The density of states near the Fermi level, volume per atom and density of crystals that contain caesium

This section collects the density of states near the Fermi level, volume per atom and density of 14 crystals that contain caesium. Every value was obtained from r2SCAN calculations carried out in GPAW 26.7.0.

```
crystal                     DOS within 0.2 eV of the Fermi level (states/eV per atom)  volume per atom (Å³)  density (g/cm³)
Cs4Si3Te3 (Fmm2)                                                                 0.30                 43.22              3.8
Cs2TeBrF6 (Fm-3m)                                                                0.41                 24.98              3.9
CsTlCl3 (cubic perovskite)                                                       0.19                 33.28              4.4
CsNbS3 (cubic perovskite)                                                        0.37                 23.93              4.5
Cs2KAgF6 (Fm-3m)                                                                 1.05                 19.52              4.5
Cs2RbAgF6 (Fm-3m)                                                                1.00                 20.75              4.6
Cs2NaAgF6 (Fm-3m)                                                                0.95                 17.46              4.9
Cs2InAuI6 (P4/mmm)                                                               0.10                 42.14              5.3
CsHgIBr2 (P4/mmm)                                                                0.11                 38.19              5.4
CsCu4Se3 (P4/mmm)                                                                0.45                 21.26              6.1
CsCo2As2 (I4/mmm)                                                                0.43                 21.57              6.2
CsTaTe3 (P6_3/mmc)                                                               0.34                 37.13              6.2
CsZnBi (P4/nmm)                                                                  0.14                 35.90              6.3
CsLaTa2O6 (Fm-3m)                                                                0.30                 13.58              8.9
```

Among all entries, the highest density of states near the Fermi level is found for Cs2KAgF6 and the lowest density of states near the Fermi level for Cs2InAuI6, with values of 1.05 states/eV per atom and 0.10 states/eV per atom respectively. Sorting the crystals by density of states near the Fermi level reveals a general tendency for the volume per atom to be smaller where the density of states near the Fermi level is higher.

Comparing CsCo2As2 with CsLaTa2O6 shows a departure from the tendency: CsCo2As2 has the higher density of states near the Fermi level (0.43 states/eV per atom versus 0.30 states/eV per atom) but the larger volume per atom (21.57 Å³ versus 13.58 Å³). Taking the 3 crystals that contain silver as one group, their mean density of states near the Fermi level comes to 1.00 states/eV per atom, against 0.29 states/eV per atom for all other crystals in the table. The density of states near the Fermi level is not monotonic along Cs2NaAgF6 0.95 states/eV per atom, Cs2KAgF6 1.05 states/eV per atom, Cs2RbAgF6 1.00 states/eV per atom, even though one element is simply replaced by the next heavier member of its group.